Calculated work function and density of states near the Fermi level for films with (100) faces that contain germanium

For 8 films with (100) faces that contain germanium, we calculated the work function and density of states near the Fermi level with PBE in SIESTA, and the results are gathered in the table below. The crystal structures used here had been relaxed beforehand with LDA.

| crystal | crystal structure | film | work function (eV) | DOS within 0.2 eV of the Fermi level (states/eV per atom) |
|---|---|---|---|---|
| W3Si4Ge2(100) | C2/m | 17.8 Å | 4.6 | 0.293 |
| VW3Si3Ge2(100) | – | 12 Å, V at the surface | 3.3 | 0.468 |
| Ti2Ni2SiGe(100) | Pmn2_1 | 7.3 Å | 4.1 | 0.961 |
| PtW3Si3Ge2(100) | – | 12 Å, Pt at the surface | 4.2 | 0.545 |
| TiGe2(100) | Fddd | 4.9 Å | 4.5 | 0.517 |
| TaW3Si3Ge2(100) | – | 12 Å, Ta at the surface | 3.0 | 0.376 |
| CaZnBeGe2(100) | P4/nmm | 8.1 Å | 3.7 | 0.241 |
| ZrTiSi3Ge(100) | C2 | 8.6 Å | 3.8 | 0.443 |

We find no clear connection between the density of states near the Fermi level and the work function in these crystals.